Here are the formation energy, mean nearest-neighbour distance and bulk modulus of 18 crystals of two elements. None of these values is taken from experiment: each comes from my own r2SCAN calculation in VASP 6.6.1.

```
crystal             formation energy (eV/atom)  mean nearest-neighbour distance (Å)  bulk modulus (GPa)
TiO2 (Pbcn)                            -3.3649                               1.8812              231.08
BaTe (rock salt)                       -2.1212                               3.5434               30.27
InO (I4/mmm)                           -1.5695                               2.1985               96.30
K2S (antifluorite)                     -1.2630                               3.2081               20.15
Ta2N (P-31m)                           -1.0369                               2.1490              301.70
TaS4 (P4/mcc)                          -0.6343                               2.2479               79.09
AlAs (zinc blende)                     -0.6327                               2.4580               76.63
InSe (rock salt)                       -0.5440                               2.9318               57.93
InTe (rock salt)                       -0.3938                               3.1151               46.38
RuSb2 (Pnnm)                           -0.2925                               2.6425              126.75
AlAu (R-3m)                            -0.2887                               2.6955              114.20
PdSe2 (Pa-3)                           -0.2882                               2.4679               92.37
TaSi (Cmmm)                            -0.2151                               2.5846              189.83
Ag2Te (Cmce)                           -0.0537                               2.8898               59.76
VAu3 (Cu3Au type)                      -0.0050                               2.8939              135.16
SiGe (I2_12_12_1)                       0.0091                               2.3819               84.65
SiSn (wurtzite)                         0.1617                               2.6002               63.56
Au7W (Fm-3m)                            0.4043                               2.9057              174.23
```

The formation energy and the mean nearest-neighbour distance do not appear to be related in any clear way here. Split into two groups, the table gives a mean formation energy of 0.0369 eV/atom for the 3 crystals that contain gold and -0.8159 eV/atom for all others. I find the highest formation energy for Au7W (0.4043 eV/atom) and the lowest for TiO2 (-3.3649 eV/atom).